We run SIESTA with PBE+D3 on 8 crystals that contain aluminium and report their calculated minimum direct gaps in the table. Before these calculations, we relax the crystal structures with PBE. The column for mean atomic mass follows directly from each formula and involves no calculation of the crystal.

<table>
<tr><th>crystal</th><th>mean atomic mass (u)</th><th>minimum direct gap (eV)</th></tr>
<tr><td>AlB5N6 (P3m1)</td><td>14</td><td>4.6</td></tr>
<tr><td>Al2SiO5 (P-1)</td><td>20</td><td>5.4</td></tr>
<tr><td>GaAlN2 (Cm)</td><td>31</td><td>2.8</td></tr>
<tr><td>CaLaAlO4 (I4mm)</td><td>39</td><td>3.5</td></tr>
<tr><td>GaAlP2 (Pmc2_1)</td><td>40</td><td>1.6</td></tr>
<tr><td>Al2AsP (P3m1)</td><td>40</td><td>1.9</td></tr>
<tr><td>AlGa3S6 (Cm)</td><td>43</td><td>1.2</td></tr>
<tr><td>AlIn4P5 (Imm2)</td><td>64</td><td>1.0</td></tr>
</table>

- At 5.4 eV, the minimum direct gap of Al2SiO5 exceeds that of every other crystal here, and at 1.0 eV, the minimum direct gap of AlIn4P5 falls below all the rest.
- Where the mean atomic mass is higher, the minimum direct gap is usually smaller.
- Al2SiO5 and AlB5N6 run against this tendency: Al2SiO5 has the higher mean atomic mass of the two (20 u against 14 u), yet its minimum direct gap, 5.4 eV, is larger than that of AlB5N6, 4.6 eV.
- The mean minimum direct gap reaches 1.5 eV among the 3 crystals that contain phosphorus and 3.5 eV among the rest.